The table lists 9 sulfur-doped crystals with their density of states near the Fermi level, distance to the site's neighbours, substitution energy and change in volume per atom. All values come from r2SCAN calculations run in the unnamed code.

```
crystal     crystal structure                     defect  DOS within 0.4 eV of the Fermi level (states/eV per atom)  mean distance to neighbours (Å)  substitution energy (eV)  change in volume (%)
Ti2CN                    Pmmn  S-doped, cell of 32 atoms                                                       0.31                             2.32                      2.44                  3.63
Ti4C3N                  Pm-3m  S-doped, cell of 32 atoms                                                       0.25                             2.32                      2.16                  3.43
Ba2NaTa3O9              P-3m1  S-doped, cell of 30 atoms                                                       0.21                             2.39                      3.70                  2.96
Hf8CN4                   R-3m  S-doped, cell of 26 atoms                                                       0.43                             2.41                      2.08                  2.91
Sr2Cu3O5                 Cmmm  S-doped, cell of 40 atoms                                                       0.26                             2.10                      2.33                  2.79
Nb2CN                    Imm2  S-doped, cell of 32 atoms                                                       0.46                             2.39                      0.93                  2.72
Ca2InN                   Cmcm  S-doped, cell of 32 atoms                                                       0.22                             2.70                     -2.39                  2.63
ZrTa5C6                 P-3m1  S-doped, cell of 48 atoms                                                       0.27                             2.46                      1.33                  1.89
Ta2F                     Fmmm  S-doped, cell of 36 atoms                                                       0.61                             2.28                      2.00                  1.17
```

In the table, S-doped Ti2CN has the largest change in volume per atom. That value is 3.63 %. At the other end sits S-doped Ta2F, with 1.17 %. The change in volume per atom and the substitution energy tend to move together. A larger change in volume per atom usually comes with a higher substitution energy. There can be exceptions. S-doped Nb2CN and S-doped Ta2F break the pattern. The change in volume per atom of S-doped Nb2CN is larger: 2.72 % against 1.17 %. But its substitution energy is lower: 0.93 eV against 2.00 eV.

These are neutral defects. Their energies count atoms as exchanged with the pure elements.